For 10 point defects in crystals that contain manganese, the density of states near the Fermi level, change in volume per atom, distance to the site's neighbours and maximum atomic spin moment were computed at the PBEsol level with Quantum ESPRESSO. The results are collected in the table.

| crystal | crystal structure | defect | DOS within 0.4 eV of the Fermi level (states/eV per atom) | change in volume (%) | mean distance to neighbours (Å) | max. spin moment of an atom (μB) |
|---|---|---|---|---|---|---|
| MnCoNi3Pt3 | P4mm | 16.7% Fe | 1.08 | -1.785 | 2.5869 | 3.3 |
| MnB2 | P6/mmm | Cl-doped, cell of 24 atoms | 0.42 | 10.962 | 2.3051 | 2.3 |
| MnAl2Ni3 | P4/mmm | Ga-doped, cell of 24 atoms | 0.53 | 2.367 | 2.6060 | 3.3 |
| MnCoPd3Pt3 | P-4m2 | 16.7% Cu | 1.08 | -1.307 | 2.6662 | 3.7 |
| MnFe | CsCl type | 25% Ni | 1.53 | 0.827 | 2.4082 | 2.0 |
| VMnCS | P3m1 | 25% N | 0.70 | -0.171 | 2.1012 | 2.0 |
| MnZn | CsCl type | 25% Ni | 0.59 | -2.288 | 2.5232 | 2.7 |
| MnNi2Sn | Heusler | 25% Mg | 0.58 | 1.505 | 2.6498 | 3.4 |
| MnPd | CsCl type | Zn-doped, cell of 32 atoms | 0.63 | 0.000 | 2.6323 | 3.8 |
| Na2Mn2AsP | P4mm | O-doped, cell of 24 atoms | 0.56 | 1.136 | 1.9567 | 1.8 |

Of all entries, the change in volume per atom is largest for Cl-doped MnB2 (10.962 %) and smallest for MnZn with 25% Ni (-2.288 %). The change in volume per atom is mostly smaller where the density of states near the Fermi level is higher. Against this trend, the change in volume per atom of MnFe with 25% Ni (0.827 %) is larger than that of MnZn with 25% Ni (-2.288 %), even though the density of states near the Fermi level of MnFe with 25% Ni (1.53 states/eV per atom) is higher than that of MnZn with 25% Ni (0.59 states/eV per atom).